**On the volume per atom, formation energy and density of crystals of space group P-3m1 that contain nitrogen**

The table below lists the volume per atom, formation energy and density of 11 crystals of space group P-3m1 that contain nitrogen, as calculated with PBE in VASP 6.6.1. The column of mean atomic mass followed from the formula alone and was not part of the calculated results.

```
crystal,volume per atom (Å³),formation energy (eV/atom),mean atomic mass (u),density (g/cm³)
TaRu3N4,10.89,0.33,68,10.3
RuMoN2,9.99,0.12,56,9.3
WMo3N4,10.15,-0.35,66,10.8
TaMo3N4,10.31,-0.54,66,10.6
NbMo3N4,10.28,-0.57,55,8.8
VMo3N4,9.78,-0.59,49,8.4
Sc2BN3,9.50,-0.73,24,4.2
V2CrWN4,8.93,-0.77,49,9.2
Ba6Bi2PN,39.93,-0.80,129,5.4
Zr3HfW2N6,11.56,-0.95,75,10.8
Ti2CrCN2,9.53,-1.04,31,5.5
```

The volume per atom ranged from 8.93 Å³ for V2CrWN4 to 39.93 Å³ for Ba6Bi2PN. A larger volume per atom was usually found in the crystals whose mean atomic mass was higher. Compared with Ti2CrCN2, V2CrWN4 had a higher mean atomic mass, 49 u against 31 u, and yet a smaller volume per atom, 8.93 Å³ against 9.53 Å³, contrary to the tendency. Along the series VMo3N4 9.78 Å³, NbMo3N4 10.28 Å³, TaMo3N4 10.31 Å³, where one element was exchanged for its heavier neighbour in the group, the volume per atom rose throughout. The calculations said nothing about whether all of these crystals could be made. Several of them had only been proposed on paper.